Energy above the bulk, electron affinity and minimum direct gap of sheets that contain aluminium

Given below are energy above the bulk, electron affinity and minimum direct gap of 7 sheets that contain aluminium, as calculated with PBE+D3(BJ) using the unnamed code.

| crystal | form | energy above the bulk (J/m²) | electron affinity (eV) | minimum direct gap (eV) |
|---|---|---|---|---|
| AlHO2 | 4 layers | 1.089 | 1.3 | 4.499 |
| MgAl2H8 | 2 layers | 0.384 | 3.2 | 4.854 |
| Li3AlGa2S6 | single layer | 0.337 | 4.2 | 2.749 |
| AlGaTe2 | 2 layers | 0.310 | 3.8 | 1.808 |
| Al2SeS | 2 layers | 0.269 | 4.2 | 2.544 |
| AlBr3 | 2 layers | 0.206 | 3.1 | 3.879 |
| AlCl3 | 4 layers | 0.193 | 2.6 | 5.265 |

AlHO2 has the highest energy above the bulk in the table, at 1.089 J/m². AlCl3 has the lowest, at 0.193 J/m². The energy above the bulk and the electron affinity vary independently of each other in this set, as far as can be seen.